**Computed elastic constant C11, transverse speed of sound and mean nearest-neighbour distance for a set of crystals that contain palladium**

This table collects the calculated elastic constant C11, transverse speed of sound and mean nearest-neighbour distance of 13 crystals that contain palladium. SIESTA 5.4.2 serves for all calculations, which use LDA.

| crystal | structure | C11 (GPa) | transverse speed of sound (km/s) | mean nearest-neighbour distance (Å) |
|---|---|---|---|---|
| PdPt3 | Cu3Au type | 361.88 | 1.967 | 2.7418 |
| NiPd3 | Cu3Au type | 287.02 | 2.458 | 2.6551 |
| Au3Pd | P-6m2 | 272.32 | 1.433 | 2.7974 |
| AuPd | P4/mmm | 254.52 | 1.603 | 2.7649 |
| Ag3Pd | P-6m2 | 241.60 | 2.055 | 2.7802 |
| CuPdO2 | R-3m | 224.13 | 2.610 | 1.9321 |
| Zn3Pd | P-6m2 | 212.51 | 2.407 | 2.5912 |
| GaPd | CsCl type | 194.33 | 1.736 | 2.6337 |
| PdTe | NiAs type | 156.11 | 1.694 | 2.7784 |
| PdTe2 | Pa-3 | 141.37 | 1.938 | 2.7162 |
| Mg2Pd | antifluorite | 106.58 | 2.211 | 2.6799 |
| Li2AlPd | F-43m | 99.46 | 2.746 | 2.5890 |
| CaPd | CsCl type | 91.31 | 1.964 | 2.9490 |

Across the table, the elastic constant C11 gives no clear indication of the transverse speed of sound. PdPt3 has the highest elastic constant C11 in the table (361.88 GPa), and CaPd has the lowest elastic constant C11 (91.31 GPa).